### Crystals of space group C2/m and their volume per atom, Young's modulus, Debye temperature and minimum optical phonon frequency

Here we collect 13 crystals of space group C2/m. For each one the table gives the volume per atom, Young's modulus, Debye temperature and minimum optical phonon frequency, calculated with SevenNet-0 using SevenNet 0.13.0.

\begin{tabular}{lrrrr}
\hline
crystal & volume per atom (Å³) & Young's modulus (GPa) & elastic Debye temperature (K) & min. optical phonon at Γ (cm⁻¹) \\
\hline
Zr2HfN3 & 12.100 & 263.7 & 476 & 88.5 \\
Mg2TaN3 & 10.726 & 211.2 & 513 & 42.7 \\
HfTi2MoO8 & 11.630 & 202.1 & 528 & -132.0 \\
MgSiO3 & 10.371 & 178.7 & 721 & 135.9 \\
W2MoSi6 & 13.679 & 168.8 & 377 & 80.7 \\
NbVSi4 & 13.913 & 164.5 & 482 & 133.8 \\
MgTiO3 & 11.937 & 128.8 & 559 & 111.5 \\
LaYCo4P4 & 14.686 & 123.7 & 361 & 76.5 \\
In4SiO8 & 13.660 & 117.4 & 389 & -282.8 \\
Sc2Sn2O7 & 14.925 & 99.1 & 391 & -94.2 \\
Ca2LaRuO6 & 14.215 & 92.4 & 365 & 76.5 \\
LuFeAg2O4 & 14.352 & 88.5 & 289 & 61.7 \\
KSrFe4As4 & 19.125 & 67.3 & 266 & 65.2 \\
\hline
\end{tabular}

On the whole, a higher Debye temperature goes with a smaller volume per atom in this table. Expect some exceptions. Compare Sc2Sn2O7 with Ca2LaRuO6: Sc2Sn2O7 has a higher Debye temperature (391 K versus 365 K), and still its volume per atom of 14.925 Å³ is larger than the 14.215 Å³ of Ca2LaRuO6. NbVSi4 is also an exception when compared with In4SiO8. Its Debye temperature is higher, 482 K compared with 389 K, while its volume per atom is larger, 13.913 Å³ compared with 13.660 Å³. Among these crystals, KSrFe4As4 has the largest volume per atom (19.125 Å³) and MgSiO3 the smallest (10.371 Å³).

In the table below, a negative phonon frequency stands for an imaginary one. An imaginary frequency means the structure is not stable in this form.